Listed here are 6 manganese vacancies in crystals that contain oxygen with their maximum atomic spin moment, gap between filled and empty levels, maximum shift of a host atom and outward shift of the neighbours, each obtained from an r2SCAN calculation in the unnamed code.

```
crystal  crystal structure                                      defect  max. spin moment of an atom (μB)  gap between filled and empty levels (eV)  max. shift of a host atom (Å)  mean outward shift of neighbours (Å)
MnAl2O4             spinel                Mn vacancy, cell of 27 atoms                               3.7                                      0.00                            0.2                                  0.07
Mn2O3                 Ia-3  Mn vacancy (site 1 of 2), cell of 39 atoms                               3.5                                      0.52                            0.4                                  0.32
MnSnO3                 R-3                Mn vacancy, cell of 39 atoms                               4.1                                      0.21                            0.2                                  0.15
MnNiHO3             Cmc2_1                Mn vacancy, cell of 23 atoms                               2.5                                      0.60                            0.3                                  0.14
MnNiO3                 R-3                Mn vacancy, cell of 39 atoms                               2.4                                      0.00                            0.3                                  0.17
MnCr2O4             spinel  Mn vacancy (site 2 of 2), cell of 27 atoms                               3.9                                      0.00                            0.1                                  0.10
```

As a rule, a larger maximum shift of a host atom goes along with a larger outward shift of the neighbours in this table. For the Mn vacancy in MnAl2O4 and the Mn vacancy in MnCr2O4, things go the other way: the Mn vacancy in MnAl2O4 leads in maximum shift of a host atom with 0.2 Å against 0.1 Å, but its outward shift of the neighbours is smaller, at 0.07 Å compared with 0.10 Å. At 0.4 Å, the maximum shift of a host atom of the Mn vacancy in Mn2O3 is the largest in the set, while the Mn vacancy in MnCr2O4 comes lowest with 0.1 Å.